**On the mean nearest-neighbour distance and formation energy of crystals of space group P3m1 that contain aluminium**

The following table holds the mean nearest-neighbour distance and formation energy of 13 crystals of space group P3m1 that contain aluminium. Each value was obtained from a PBE calculation in VASP.

| crystal | mean nearest-neighbour distance (Å) | formation energy (eV/atom) |
|---|---|---|
| Al2GaBBi4 | 2.64 | 0.345 |
| Al2GaSb2N | 2.33 | 0.092 |
| AlSbAsP | 2.50 | −0.039 |
| Li6Mg5Al | 2.88 | −0.069 |
| Al6Sb4AsN | 2.45 | −0.093 |
| AlWCN | 1.97 | −0.241 |
| AlGa4AsN6 | 1.96 | −0.327 |
| Al2BP2N | 1.96 | −0.482 |
| AlB2PN2 | 1.66 | −0.595 |
| Al3InN4 | 1.92 | −0.941 |
| Sc2Al3BN6 | 1.85 | −1.152 |
| ScAl4GaN6 | 1.93 | −1.242 |
| AlGaFeF9 | 1.86 | −2.741 |

The mean nearest-neighbour distance ranges from 1.66 Å for AlB2PN2 to 2.88 Å for Li6Mg5Al. As a rule, a higher formation energy goes with a larger mean nearest-neighbour distance, though the rule need not hold for every pair. AlB2PN2 and ScAl4GaN6 form an exception. The formation energy of AlB2PN2 (−0.595 eV/atom) is higher than that of ScAl4GaN6 (−1.242 eV/atom). Even so, the mean nearest-neighbour distance of AlB2PN2 (1.66 Å) is smaller than that of ScAl4GaN6 (1.93 Å).